**The density and volume per atom of crystals that contain yttrium**

We calculated the density and volume per atom of 13 crystals that contain yttrium. The calculations used PET-OMat-S and were run in UPET 0.3.1. Unlike the other columns, the mean atomic mass was not calculated. It is taken from the formula.

```
crystal	structure	density (g/cm³)	mean atomic mass (u)	volume per atom (Å³)
YCrO3	cubic perovskite	5.503	37.8	11.399
La2YTi3O9	P-3m1	5.924	43.6	12.228
YNbO4	P2_1	5.479	41.0	12.416
YGaIn2N4	Pmm2	7.197	55.5	12.813
Y2VPO8	I-4m2	4.117	32.3	13.033
YAl3In2N6	Cm	4.974	40.3	13.453
Y2In3BN6	Cm	5.718	51.4	14.935
EuYAl6Ru4	P6/mmm	6.341	67.3	17.611
YP2	P6/mmm	4.478	50.3	18.649
YTiCdSi2	P3m1	4.723	61.1	21.470
Y5Ru2	C2/c	5.882	92.4	26.079
Y5Pd2Bi	I4/mcm	6.790	108.3	26.484
YSb2	P6/mmm	6.772	110.8	27.170
```

The largest volume per atom belongs to YSb2, at 27.170 Å³. The smallest belongs to YCrO3, at 11.399 Å³. In general, a higher mean atomic mass goes with a larger volume per atom.

La2YTi3O9 and Y2VPO8 go against this. La2YTi3O9 has a higher mean atomic mass (43.6 u against 32.3 u), yet its volume per atom is smaller (12.228 Å³ against 13.033 Å³). The 4 crystals that contain oxygen have a mean volume per atom of 12.269 Å³. The others have a mean of 19.852 Å³.